We collect here the mean nearest-neighbour distance and density of states near the Fermi level of 7 films that contain oxygen. Each value was computed with vdW-DF-C09 using SIESTA.

| crystal | crystal structure | film | mean nearest-neighbour distance (Å) | DOS within 0.2 eV of the Fermi level (states/eV per atom) |
|---|---|---|---|---|
| VO2(100) | – | 11 Å, O at the surface | 1.8483 | 0.47 |
| RuO2(100) | rutile | 4.5 Å | 1.9027 | 0.94 |
| V5S2O8(100) | – | 11 Å, S at the surface | 1.9038 | 0.49 |
| V5Se2O8(100) | – | 11 Å, Se at the surface | 1.9218 | 0.47 |
| TiWO4(010) | Cmmm | 6.9 Å | 1.9232 | 0.74 |
| TiNbO4(010) | Cmmm | 3.4 Å | 1.9435 | 0.48 |
| Ag3O4(010) | P2_1/c | 4.6 Å | 2.0497 | 0.87 |

A similar mean nearest-neighbour distance does not imply a similar density of states near the Fermi level. RuO2(100) and V5S2O8(100) have mean nearest-neighbour distances of 1.9027 Å and 1.9038 Å but densities of states near the Fermi level of 0.94 states/eV per atom and 0.49 states/eV per atom. Within this table, the mean nearest-neighbour distance and the density of states near the Fermi level show no evident correlation. The 3 crystals that contain vanadium have a mean density of states near the Fermi level of 0.48 states/eV per atom. The remaining crystals average 0.76 states/eV per atom.